The band gap, Young's modulus and maximum zone-centre phonon frequency without LO shift of crystals that contain tungsten

The following table holds results for 14 crystals that contain tungsten, namely their band gap, Young's modulus and maximum zone-centre phonon frequency without LO shift. These were computed with PBE+D3(BJ) in the unnamed code. The mean atomic mass in the table is not a result of the calculations. It follows directly from the chemical formula.

```json
[
  {"crystal": "TaWS4 (Pmma)", "mean atomic mass (u)": 82, "band gap (eV)": 0.00, "Young's modulus (GPa)": 96, "max. phonon at Γ, no LO shift (cm⁻¹)": 401},
  {"crystal": "Cu2WP2Cl2 (Fmm2)", "mean atomic mass (u)": 63, "band gap (eV)": 0.21, "Young's modulus (GPa)": 44, "max. phonon at Γ, no LO shift (cm⁻¹)": 450},
  {"crystal": "NbWTe2S2 (P3m1)", "mean atomic mass (u)": 99, "band gap (eV)": 0.00, "Young's modulus (GPa)": 54, "max. phonon at Γ, no LO shift (cm⁻¹)": 376},
  {"crystal": "NbWSeS3 (P3m1)", "mean atomic mass (u)": 75, "band gap (eV)": 0.00, "Young's modulus (GPa)": 91, "max. phonon at Γ, no LO shift (cm⁻¹)": 410},
  {"crystal": "ZrWS4 (P-3m1)", "mean atomic mass (u)": 67, "band gap (eV)": 0.00, "Young's modulus (GPa)": 64, "max. phonon at Γ, no LO shift (cm⁻¹)": 410},
  {"crystal": "W2TeS3 (Pmn2_1)", "mean atomic mass (u)": 99, "band gap (eV)": 0.70, "Young's modulus (GPa)": 108, "max. phonon at Γ, no LO shift (cm⁻¹)": 412},
  {"crystal": "WMoO4 (Cm)", "mean atomic mass (u)": 57, "band gap (eV)": 0.81, "Young's modulus (GPa)": 149, "max. phonon at Γ, no LO shift (cm⁻¹)": 711},
  {"crystal": "W2Mo2TeSe7 (P3m1)", "mean atomic mass (u)": 103, "band gap (eV)": 0.53, "Young's modulus (GPa)": 102, "max. phonon at Γ, no LO shift (cm⁻¹)": 346},
  {"crystal": "WMo3S8 (Pmm2)", "mean atomic mass (u)": 61, "band gap (eV)": 0.77, "Young's modulus (GPa)": 111, "max. phonon at Γ, no LO shift (cm⁻¹)": 467},
  {"crystal": "ReW2MoS8 (Pmm2)", "mean atomic mass (u)": 76, "band gap (eV)": 0.00, "Young's modulus (GPa)": 105, "max. phonon at Γ, no LO shift (cm⁻¹)": 432},
  {"crystal": "ReW3Se8 (P-6m2)", "mean atomic mass (u)": 114, "band gap (eV)": 0.00, "Young's modulus (GPa)": 94, "max. phonon at Γ, no LO shift (cm⁻¹)": 305},
  {"crystal": "NbW2MoS8 (Pmm2)", "mean atomic mass (u)": 68, "band gap (eV)": 0.00, "Young's modulus (GPa)": 105, "max. phonon at Γ, no LO shift (cm⁻¹)": 441},
  {"crystal": "W2Te3Se (P3m1)", "mean atomic mass (u)": 138, "band gap (eV)": 0.63, "Young's modulus (GPa)": 101, "max. phonon at Γ, no LO shift (cm⁻¹)": 274},
  {"crystal": "WMoSe3S (Pmn2_1)", "mean atomic mass (u)": 91, "band gap (eV)": 0.77, "Young's modulus (GPa)": 105, "max. phonon at Γ, no LO shift (cm⁻¹)": 399}
]
```

The Young's modulus mostly follows the band gap, so that a larger band gap tends to come with a higher Young's modulus. This does not hold for Cu2WP2Cl2 and TaWS4. Although Cu2WP2Cl2 has the larger band gap of the two (0.21 eV against 0.00 eV), its Young's modulus is lower, at 44 GPa against 96 GPa. Among the crystals, 6 contain molybdenum. Their mean Young's modulus is 113 GPa, compared with 82 GPa for the remaining ones.